For 10 crystals that contain nitrogen, we calculated the volume per atom and transverse speed of sound with r2SCAN+SOC in the unnamed plane-wave code, and the results are collected in the table below.

| crystal | volume per atom (Å³) | transverse speed of sound (km/s) |
|---|---|---|
| Sr3BiN (Pm-3m) | 28.48 | 2.6 |
| In4PN3 (P-43m) | 17.82 | 2.7 |
| GaIn3N4 (Pm) | 14.45 | 3.1 |
| AlIn3N4 (Pm) | 14.15 | 3.3 |
| Ga4PN3 (P-43m) | 13.36 | 4.0 |
| SrTaNO2 (Pmc2_1) | 13.22 | 3.5 |
| SrTaNO2 (C2/m) | 13.18 | 3.7 |
| Al4PN3 (P-43m) | 12.60 | 5.7 |
| HfN (rock salt) | 11.57 | 3.5 |
| NbN (rock salt) | 10.73 | 3.9 |

- At 5.7 km/s, the transverse speed of sound of Al4PN3 is the highest in the table. That of Sr3BiN, 2.6 km/s, is the lowest.
- Crystals with a higher transverse speed of sound tend to have a smaller volume per atom.
- One departure from this trend involves Ga4PN3 and HfN: although the transverse speed of sound of Ga4PN3 is higher (4.0 km/s versus 3.5 km/s), its volume per atom, 13.36 Å³, is larger than that of HfN, 11.57 Å³.
- A further exception is Al4PN3 compared with NbN: its transverse speed of sound is higher (5.7 km/s against 3.9 km/s), yet its volume per atom is larger (12.60 Å³ against 10.73 Å³).